For 10 crystals of the CsCl type, the table reports the Young's modulus, lattice parameter a and elastic constant C11 as calculated with PET-MAD-S 1.6 in UPET 0.3.1. The mean atomic mass listed here derives from the formula and needs no calculation.

| crystal | Young's modulus (GPa) | a (Å) | mean atomic mass (u) | C11 (GPa) |
|---|---|---|---|---|
| HfOs | 278.79 | 3.245 | 184.4 | 406.53 |
| ZrOs | 196.84 | 3.272 | 140.7 | 327.03 |
| LaCd | 29.27 | 3.919 | 125.7 | 51.05 |
| TiOs | 253.61 | 3.089 | 119.0 | 403.76 |
| CdAg | 42.30 | 3.348 | 110.1 | 76.93 |
| ZnAg | 56.40 | 3.146 | 86.6 | 90.78 |
| KI | 20.26 | 4.283 | 83.0 | 37.67 |
| CaPd | 63.57 | 3.501 | 73.2 | 91.82 |
| ZnCu | 95.65 | 2.918 | 64.5 | 123.50 |
| ScCu | 104.63 | 3.243 | 54.3 | 132.24 |

Each crystal holds the same rank in Young's modulus as in elastic constant C11. Of all entries, HfOs has the highest Young's modulus (278.79 GPa) and KI the lowest Young's modulus (20.26 GPa).